The following table gives calculated minimum direct gap, density and maximum zone-centre phonon frequency without LO shift for 6 crystals of space group P3m1 that contain sulfur. The calculations used r2SCAN and were carried out in VASP.

| crystal | minimum direct gap (eV) | density (g/cm³) | max. phonon at Γ, no LO shift (cm⁻¹) |
|---|---|---|---|
| Hg2PbTe2S | 0.3 | 7.0 | 161.69 |
| MgCdTeS | 1.1 | 4.2 | 348.10 |
| Mg2HgSeS2 | 1.1 | 4.4 | 341.92 |
| Cd3SeS2 | 1.2 | 5.0 | 292.22 |
| Cd4Se3S | 1.1 | 5.3 | 274.73 |
| CdHgS2 | 0.6 | 6.1 | 290.25 |

The table shows an inverse tendency between minimum direct gap and density. A larger minimum direct gap mostly comes with a lower density. Cd3SeS2 and MgCdTeS go against this tendency. The minimum direct gap of Cd3SeS2 (1.2 eV) is larger than that of MgCdTeS (1.1 eV), yet its density (5.0 g/cm³) is higher than the density of MgCdTeS (4.2 g/cm³).